The following values of distance to the site's neighbours, change in volume per atom and density of states near the Fermi level for 13 point defects in crystals that contain aluminium are calculated, not measured. The calculations used PBEsol as implemented in the unnamed plane-wave code.

```
crystal    crystal structure                                              defect  mean distance to neighbours (Å)  change in volume (%)  DOS within 0.4 eV of the Fermi level (states/eV per atom)
Al2CuAg                P-6m2                                              25% In                             2.91                 4.482                                                      0.358
TaAl3                 I4/mmm                          Pb-doped, cell of 36 atoms                             2.89                 1.946                                                      0.231
Nb4Al3                P6/mmm                          Sn-doped, cell of 28 atoms                             2.86                 1.172                                                      0.821
AlCu                    C2/m                          Pb-doped, cell of 30 atoms                             2.86                 2.917                                                      0.232
Al3Cu                   C2/m                                            5.56% Ga                             2.79                 0.025                                                      0.340
AlPd                   P2_13                          Pt-doped, cell of 32 atoms                             2.78                 0.061                                                      0.270
AlGa4Bi5                  Cm                          Si-doped, cell of 30 atoms                             2.72                 0.401                                                      0.134
AlPt                   P2_13                                            12.5% Mn                             2.66                 0.138                                                      0.315
AlRh               CsCl type                          Pt-doped, cell of 32 atoms                             2.61                 0.544                                                      0.386
Al3Ir               P6_3/mmc                                            12.5% Co                             2.61                -1.145                                                      0.226
Al5Ni2Cu3                 Cm                                              25% Co                             2.56                -0.158                                                      0.326
Al2BiP                  R-3m  12.5% Hf, −1.2% biaxial strain in the (0001) plane                             2.56                -0.085                                                      0.466
AlCo               CsCl type                          Pb-doped, cell of 32 atoms                             2.53                 3.002                                                      0.588
```

The density of states near the Fermi level and the change in volume per atom do not appear to be related in any consistent way here. The density of states near the Fermi level is highest for Sn-doped Nb4Al3, at 0.821 states/eV per atom, and lowest for Si-doped AlGa4Bi5, at 0.134 states/eV per atom.